# Crystals of space group R-3m: density of states near the Fermi level and volume per atom

Calculated with PBEsol in GPAW 26.7.0: density of states near the Fermi level and volume per atom of 6 crystals of space group R-3m. The formula alone gives the mean atomic mass. It is not an output of the calculations.

| crystal | DOS within 0.2 eV of the Fermi level (states/eV per atom) | volume per atom (Å³) | mean atomic mass (u) |
|---|---|---|---|
| Cu5Ir | 0.63 | 12.9 | 85.0 |
| Hg2TeS | 0.52 | 23.8 | 140.2 |
| Zr2C | 0.51 | 16.7 | 64.8 |
| InTl | 0.46 | 26.7 | 159.6 |
| Si3C | 0.41 | 15.4 | 24.1 |
| Ga2Te3 | 0.34 | 25.5 | 104.4 |

The volume per atom ranges from 12.9 Å³ for Cu5Ir to 26.7 Å³ for InTl. As a rule, where the mean atomic mass is higher, the volume per atom is larger too. Against the trend, Cu5Ir has a higher mean atomic mass than Zr2C, 85.0 u against 64.8 u, and a volume per atom that is smaller, 12.9 Å³ against 16.7 Å³.